For 19 crystals that contain carbon, VASP 6.6.1 calculations at the PBE level give the volume per atom and density shown below. Unlike the other columns, mean atomic mass is taken from the formula rather than calculated.

| crystal | structure | volume per atom (Å³) | mean atomic mass (u) | density (g/cm³) |
|---|---|---|---|---|
| PC2 | P6_3/mmc | 8.2 | 18.33 | 3.71 |
| CO2 | cubic Laves | 8.7 | 14.67 | 2.79 |
| W2C3 | P1 | 10.3 | 80.74 | 12.97 |
| Hf2C5 | Pmmm | 10.8 | 59.58 | 9.20 |
| WC4 | Im-3m | 11.2 | 46.38 | 6.88 |
| WC4 | Cmmm | 11.2 | 46.38 | 6.85 |
| PtWC3 | cubic perovskite | 12.1 | 82.99 | 11.37 |
| Al2C3 | P-6m2 | 12.7 | 18.00 | 2.36 |
| ZrTa2C2 | I4/mmm | 13.3 | 95.43 | 11.93 |
| SbC | rock salt | 14.6 | 66.89 | 7.60 |
| HfC | wurtzite | 14.9 | 95.25 | 10.64 |
| Ti6C | Fm-3m | 15.4 | 42.74 | 4.62 |
| SnC2 | rutile | 15.6 | 47.58 | 5.07 |
| Sc3C | Cu3Au type | 16.2 | 36.72 | 3.75 |
| BeSn2C2 | P-3m1 | 16.6 | 54.09 | 5.42 |
| BiC | rock salt | 17.0 | 110.50 | 10.79 |
| Sn2C | I4/mcm | 19.7 | 83.14 | 7.00 |
| Ca2Mg3C2 | C2/m | 23.0 | 25.30 | 1.83 |
| Si5Pb11C4 | P1 | 25.8 | 123.38 | 7.95 |

The highest density belongs to W2C3 (12.97 g/cm³), the lowest to Ca2Mg3C2 (1.83 g/cm³). Crystals with a higher density mostly have a higher mean atomic mass as well. Against this tendency, the density of W2C3 exceeds that of Si5Pb11C4 (12.97 g/cm³ against 7.95 g/cm³), while its mean atomic mass is lower: 80.74 u against 123.38 u. Density is mean atomic mass over volume per atom. For Si5Pb11C4 the heavier atoms are outweighed by a larger volume per atom (25.8 Å³ against 10.3 Å³ for W2C3), so Si5Pb11C4 is the less dense of the two. Mean density: 9.52 g/cm³ for the 4 crystals that contain tungsten, 6.31 g/cm³ for the rest.